Lead-doped crystals that contain nickel: calculated substitution energy, density of states near the Fermi level and distance to the site's neighbours

Using r2SCAN within the unnamed code, we calculated the substitution energy, density of states near the Fermi level and distance to the site's neighbours of 6 lead-doped crystals that contain nickel. The results are collected in the table.

| crystal | crystal structure | defect | substitution energy (eV) | DOS within 0.4 eV of the Fermi level (states/eV per atom) | mean distance to neighbours (Å) |
|---|---|---|---|---|---|
| Al3Ni2 | P-3m1 | Pb-doped, cell of 30 atoms | 1.811 | 0.257 | 2.7854 |
| Ni2Pt2SiGe3 | Pm | Pb-doped, cell of 32 atoms | 4.524 | 0.377 | 2.8331 |
| Ni4Si3Ge | R3 | Pb-doped, cell of 32 atoms | 2.137 | 0.379 | 2.6262 |
| InNi3Sn2 | P6/mmm | Pb-doped, cell of 36 atoms | 0.788 | 0.430 | 2.6643 |
| InNi | P6/mmm | Pb-doped, cell of 36 atoms | 0.473 | 0.479 | 2.6340 |
| Co2NiS4 | I4_1/amd | Pb-doped, cell of 28 atoms | 2.480 | 0.570 | 2.5914 |

A comparison of the substitution energy with the density of states near the Fermi level yields no discernible pattern across this set. The energies listed correspond to neutral defects, with the pure elements serving as the reservoir for exchanged atoms.